Crystals that contain carbon: minimum direct gap and volume per atom

This entry collects calculated values of the minimum direct gap and volume per atom for 7 crystals that contain carbon. All calculations were carried out in VASP 6.6.1 at the r2SCAN-L level.

| crystal | structure | minimum direct gap (eV) | volume per atom (Å³) |
|---|---|---|---|
| CO2 | P4_12_12 | 7.0 | 7.6 |
| SiC | wurtzite | 4.3 | 10.3 |
| KAlC2O6 | R-3 | 5.2 | 11.4 |
| Ga4C3 | R-3m | 1.2 | 12.5 |
| HfTi2SiC4 | P3m1 | 1.0 | 13.0 |
| Zr2HfSiC4 | P3m1 | 1.4 | 14.8 |
| Se2C | C222_1 | 1.0 | 21.1 |

The volume per atom and the minimum direct gap tend to move in opposite directions: where the volume per atom is larger, the minimum direct gap is mostly smaller. The tendency does not hold for KAlC2O6 and SiC. With a volume per atom of 11.4 Å³, KAlC2O6 exceeds SiC (10.3 Å³) in this respect, but its minimum direct gap of 5.2 eV is larger than that of SiC, which is 4.3 eV. The largest volume per atom in the table belongs to Se2C (21.1 Å³), the smallest to CO2 (7.6 Å³).